This table gives ionisation energy and electron affinity for 15 films with (11-20) faces. They were computed in VASP at the HSEsol level. All calculations use crystal structures relaxed previously with PBEsol.

| crystal | crystal structure | film | ionisation energy (eV) | electron affinity (eV) |
|---|---|---|---|---|
| Cd2HgTe2Se(11-20) | P3m1 | 9.0 Å | 5.792 | 4.0 |
| Mg3P2(11-20) | P-3m1 | 12.4 Å | 4.708 | 3.1 |
| GeS(11-20) | R3m | 7.5 Å | 5.234 | 3.9 |
| CdO(11-20) | wurtzite | 7.2 Å | 6.936 | 5.1 |
| LuCuIN(11-20) | P3m1 | 7.4 Å | 4.706 | 2.3 |
| Ge(11-20) | P6_3/mmc | 4.0 Å, H-capped | 5.900 | 2.5 |
| MgZn3O4(11-20) | R3m | 6.5 Å | 6.985 | 3.7 |
| GaInSb2(11-20) | P3m1 | 6.7 Å | 5.346 | 4.4 |
| Ga2AsP(11-20) | R3m | 3.9 Å | 5.865 | 3.5 |
| Hg2TeSe(11-20) | R3m | 6.7 Å | 5.581 | 4.3 |
| CdPbTeSe(11-20) | R3m | 8.5 Å | 5.230 | 3.8 |
| Cd3TeSe2(11-20) | P3m1 | 8.8 Å | 6.130 | 4.0 |
| AlInSbAs(11-20) | R3m | 4.3 Å | 5.610 | 3.5 |
| Al2AsP(11-20) | R3m | 3.9 Å | 6.345 | 3.5 |
| LiCrPBr(11-20) | P3m1 | 5.3 Å | 5.549 | 4.3 |

Here the electron affinity shows no consistent relation to the ionisation energy. The ionisation energy hardly differs between CdO(11-20) (6.936 eV) and MgZn3O4(11-20) (6.985 eV), while the electron affinity does: 5.1 eV against 3.7 eV.